# Point defects in crystals that contain titanium: outward shift of the neighbours, maximum shift of a host atom, gap between filled and empty levels and defect formation energy

Below are 8 point defects in crystals that contain titanium. For each, the outward shift of the neighbours, maximum shift of a host atom, gap between filled and empty levels and defect formation energy are given. The values come from r2SCAN calculations in VASP 6.6.1.

```
crystal      crystal structure                                      defect  mean outward shift of neighbours (Å)  max. shift of a host atom (Å)  gap between filled and empty levels (eV)  defect formation energy (eV)
MgTiO3                    C2/m                Ti vacancy, cell of 29 atoms                                 0.213                            0.6                                      0.31                          15.2
SrCaTi2O6                I-42m                Ti vacancy, cell of 39 atoms                                 0.087                            0.2                                      0.00                          16.5
TiO2                  I4_1/amd                 O vacancy, cell of 29 atoms                                 0.061                            0.1                                      0.00                           5.5
Ba3ZrTi2O9                Amm2  Ba vacancy (site 1 of 2), cell of 29 atoms                                 0.057                            0.1                                      0.00                           9.7
TiSi4C5                     Cm   C vacancy (site 4 of 5), cell of 29 atoms                                −0.049                            0.3                                      0.03                           3.1
TiZn                 CsCl type                Zn vacancy, cell of 31 atoms                                −0.119                            0.1                                      0.00                           2.0
Ti4PdPt3Ge4              P-43m                Pt vacancy, cell of 23 atoms                                −0.141                            0.2                                      0.57                           3.4
TiP2S6                    Fdd2   S vacancy (site 2 of 3), cell of 35 atoms                                −0.294                            0.3                                      1.32                           1.5
```

Of the crystals listed, 4 contain oxygen. Mean gap between filled and empty levels: 0.08 eV. Mean for the remainder: 0.48 eV. The gap between filled and empty levels and the maximum shift of a host atom tend to rise together. A larger gap between filled and empty levels usually comes with a larger maximum shift of a host atom. Compare the Pt vacancy in Ti4PdPt3Ge4 and the C vacancy in TiSi4C5. The gap between filled and empty levels of the Pt vacancy in Ti4PdPt3Ge4 is larger: 0.57 eV against 0.03 eV. But its maximum shift of a host atom is smaller: 0.2 Å against 0.3 Å. Defect energies here are for neutral defects. Atoms are exchanged with the pure elements.